Maximum gap near the Fermi level and maximum atomic spin moment of selected point defects in crystals that contain indium

We report the maximum gap near the Fermi level and maximum atomic spin moment of 10 point defects in crystals that contain indium. All values were obtained from r2SCAN calculations performed with VASP.

```
crystal     crystal structure                               defect  max. gap near the Fermi level (eV)  max. spin moment of an atom (μB)
TaInO4                   P2/c         In vacancy, cell of 23 atoms                                2.98                               0.6
Mg2InPN4               Pmn2_1           Hg-doped, cell of 64 atoms                                1.85                               0.3
ScInSi2O7                  C2    In interstitial, cell of 34 atoms                                1.67                               0.2
In2O3                    R-3c                               25% Cd                                1.50                               0.2
ScAlInN3                P-3m1         Sc vacancy, cell of 47 atoms                                1.48                               0.4
InS                         –                       12.5% P, sheet                                1.11                               0.3
Li2In2SeS3                 C2                              16.7% P                                1.02                               0.4
InCuO2                   R-3m           Zn-doped, cell of 28 atoms                                0.77                               0.1
InAgS2                  I-42d  In-on-Ag antisite, cell of 32 atoms                                0.43                               0.0
InSb              zinc blende           Gd-doped, cell of 32 atoms                                0.26                               6.9
```

Within this table, no clear relation between the maximum gap near the Fermi level and the maximum atomic spin moment is apparent.